A computational survey of effective hole mass and mean nearest-neighbour distance in crystals that contain zinc

The table below summarises the effective hole mass and mean nearest-neighbour distance of 11 crystals that contain zinc. All values were obtained from PBE calculations performed in GPAW.

| crystal | hole mass (mₑ) | mean nearest-neighbour distance (Å) |
|---|---|---|
| Zn2Cd3HgTe6 (P3m1) | 0.1 | 2.768 |
| ZnGa2Te4 (I-4) | 0.2 | 2.673 |
| ZnCd3Te2Se2 (Cmm2) | 0.1 | 2.631 |
| MgZn2TeSe2 (P3m1) | 0.3 | 2.526 |
| ZnIn2S4 (spinel) | 1.0 | 2.470 |
| MgZn4CdSe2S4 (C222) | 0.4 | 2.417 |
| ZnSiS3 (R3c) | 0.7 | 2.297 |
| MgZnCdS2O (Cmc2_1) | 0.6 | 2.244 |
| MgZn2GeO4 (P-42m) | 1.8 | 2.031 |
| CaZn3O4 (Amm2) | 0.7 | 2.007 |
| HfZn2GeO6 (R3) | 3.4 | 1.959 |

The 4 crystals that contain oxygen have a mean effective hole mass of 1.6 mₑ, compared with 0.4 mₑ for the remainder. On the whole, the data show an inverse tendency, with a smaller mean nearest-neighbour distance mostly found alongside a larger effective hole mass. Comparing ZnIn2S4 with MgZnCdS2O illustrates a departure from the trend. With an effective hole mass of 1.0 mₑ against 0.6 mₑ, ZnIn2S4 might be expected to follow the pattern, yet its mean nearest-neighbour distance of 2.470 Å is larger than the 2.244 Å found for MgZnCdS2O.